In this exercise we work with 7 crystals of space group P-42_1m, whose formation energy and maximum atomic spin moment were computed at the PBE level in VASP 6.6.1. Only the mean atomic mass was obtained without calculation, simply from the formula.

```
crystal	mean atomic mass (u)	formation energy (eV/atom)	max. spin moment of an atom (μB)
TiNbO4	34.13	-2.81	0.279
VWO4	49.80	-2.17	0.661
TiVO4	27.13	-2.68	0.962
HfVO4	48.90	-2.90	1.027
NbVO4	34.64	-2.54	1.679
Ta2VO6	56.54	-2.65	2.248
MnCu2SnSe2S2	65.35	-0.37	4.114
```

If the rows are compared pairwise, the one with the larger maximum atomic spin moment usually also has the higher mean atomic mass. Against the tendency, NbVO4 combines a larger maximum atomic spin moment than VWO4 (1.679 μB against 0.661 μB) with a mean atomic mass that is lower (34.64 u against 49.80 u).